## The lattice parameter a and maximum zone-centre phonon frequency without LO shift of crystals with the rock-salt structure that contain oxygen from calculation

The table that follows gives calculated values of lattice parameter a and maximum zone-centre phonon frequency without LO shift for 10 crystals with the rock-salt structure that contain oxygen. All calculations were run in VASP with PBEsol.

```
crystal   a (Å)  max. phonon at Γ, no LO shift (cm⁻¹)
BaO      5.5334                                    78
BeO      3.6229                                   143
CoO      4.1585                                   189
SrO      5.1342                                   206
ZnO      4.2741                                   236
VO       4.1308                                   243
CdO      4.7072                                   259
MnO      4.3419                                   355
HfO      4.5072                                   374
MgO      4.2098                                   393
```

Across these crystals, maximum zone-centre phonon frequency without LO shift and lattice parameter a appear to vary independently of one another. A close match in lattice parameter a does not guarantee a similar maximum zone-centre phonon frequency without LO shift. For CoO and MgO, the lattice parameter a is 4.1585 Å and 4.2098 Å, whereas the maximum zone-centre phonon frequency without LO shift is 189 cm⁻¹ and 393 cm⁻¹.